Computed work function, surface energy and density of states near the Fermi level for films that contain silicon

Listed here are work function, surface energy and density of states near the Fermi level for 15 films that contain silicon. The values were obtained from calculations with PBE in VASP.

```
crystal	crystal structure	film	work function (eV)	surface energy (J/m²)	DOS within 0.2 eV of the Fermi level (states/eV per atom)
Pd2SiGe(001)	P2_1	21.4 Å	4.5	0.7	0.36
PtIrSi2(010)	P2_1/m	5.4 Å	4.8	1.8	0.44
RuSi(110)	CsCl type	4.2 Å	4.8	1.8	0.78
NiIrSi2(010)	Pmn2_1	10.5 Å	4.9	2.4	0.59
WMoSi4(110)	P4/mmm	9.1 Å	4.3	2.2	0.48
WSiGe(100)	I4mm	6.6 Å	4.8	2.3	0.76
ScNi2Si2(100)	I4/mmm	5.7 Å	4.4	1.9	0.74
NiPdSi(110)	half-Heusler	9.8 Å	4.9	1.2	0.49
Si4Ge4SnC(100)	Imm2	5.7 Å	4.5	0.8	0.33
SiPb(10-10)	wurtzite	11.5 Å	4.5	0.5	0.11
NiSi(100)	Pnma	10.3 Å	4.8	2.1	0.42
HfTiSi4(001)	C2/m	14.5 Å	4.2	1.5	0.24
CoAuSi2(110)	Pmc2_1	9.0 Å	4.9	1.1	0.39
Si3Ge2C(100)	I-4m2	7.3 Å	4.6	0.9	0.25
HfIrSi2(110)	Pmn2_1	9.9 Å	4.7	1.3	0.44
```

The density of states near the Fermi level is highest for RuSi(110) and lowest for SiPb(10-10), with values of 0.78 states/eV per atom and 0.11 states/eV per atom respectively. In general, the surface energy is higher where the density of states near the Fermi level is higher. Not all crystals follow this pattern. For NiPdSi(110), the density of states near the Fermi level is 0.49 states/eV per atom and thus higher than the 0.42 states/eV per atom of NiSi(100), while the surface energy of NiPdSi(110) (1.2 J/m²) is lower than that of NiSi(100) (2.1 J/m²).